# Computed band gap and effective electron mass for crystals that contain potassium

The table below lists the band gap and effective electron mass of 8 crystals that contain potassium, calculated with rSCAN in VASP. The crystal structures used in these calculations had previously been relaxed with r2SCAN. The mean atomic mass follows from the chemical formula, so it does not depend on the calculations.

| crystal | structure | mean atomic mass (u) | band gap (eV) | electron mass (mₑ) |
|---|---|---|---|---|
| CsKAl2F8 | P-4m2 | 31 | 7.474 | 0.57 |
| KAlF4 | I-4m2 | 24 | 7.451 | 0.58 |
| KNaBr2 | P-3m1 | 55 | 4.822 | 0.36 |
| K2SnCl6 | P4/mnc | 46 | 3.175 | 0.63 |
| KInBr2 | P-3m1 | 78 | 3.056 | 0.40 |
| KAgBr2 | P-3m1 | 77 | 2.795 | 0.32 |
| K2SeBr6 | Fm-3m | 71 | 1.850 | 0.36 |
| K2TaSbO6 | P4/mmm | 48 | 1.247 | 0.25 |

The effective electron mass ranges from 0.25 mₑ for K2TaSbO6 to 0.63 mₑ for K2SnCl6. In general, a larger effective electron mass goes with a larger band gap, although the trend is not strict. The trend does not hold for K2SnCl6 and CsKAl2F8. Although the effective electron mass of K2SnCl6 is larger, at 0.63 mₑ compared with 0.57 mₑ, its band gap is smaller: 3.175 eV against 7.474 eV. The mean effective electron mass is 0.36 mₑ among the 4 crystals that contain bromine and 0.51 mₑ among the others.